Drude plasma energy and c-axis product of resistivity and mean free path across crystals of space group P4/nmm

Calculated Drude plasma energy and c-axis product of resistivity and mean free path for 9 crystals of space group P4/nmm. Method: r2SCAN. Code: unnamed code.

```
crystal  Drude plasma energy (eV)  c-axis product of resistivity and mean free path (×10⁻¹⁶ Ω m²)
AlCu2                        9.45                                                             8.5
TiCuW                        4.43                                                            19.0
TaMoN                        4.39                                                            23.7
TiCu                         4.31                                                            16.0
TiAu                         4.08                                                            27.0
HfTiSi                       3.93                                                            21.9
ZrTiGe                       3.71                                                            20.9
TiTaN                        3.68                                                            27.0
TaSiAs                       2.74                                                            28.3
```

Crystals with a higher Drude plasma energy mostly have a smaller c-axis product of resistivity and mean free path. Not without exceptions. TaMoN and ZrTiGe go against this. Drude plasma energy: 4.39 eV for TaMoN, 3.71 eV for ZrTiGe. C-axis product of resistivity and mean free path: 23.7 ×10⁻¹⁶ Ω m² for TaMoN, 20.9 ×10⁻¹⁶ Ω m² for ZrTiGe. So TaMoN has the higher Drude plasma energy but the larger c-axis product of resistivity and mean free path. Largest value of c-axis product of resistivity and mean free path is for TaSiAs (28.3 ×10⁻¹⁶ Ω m²). Smallest is for AlCu2 (8.5 ×10⁻¹⁶ Ω m²).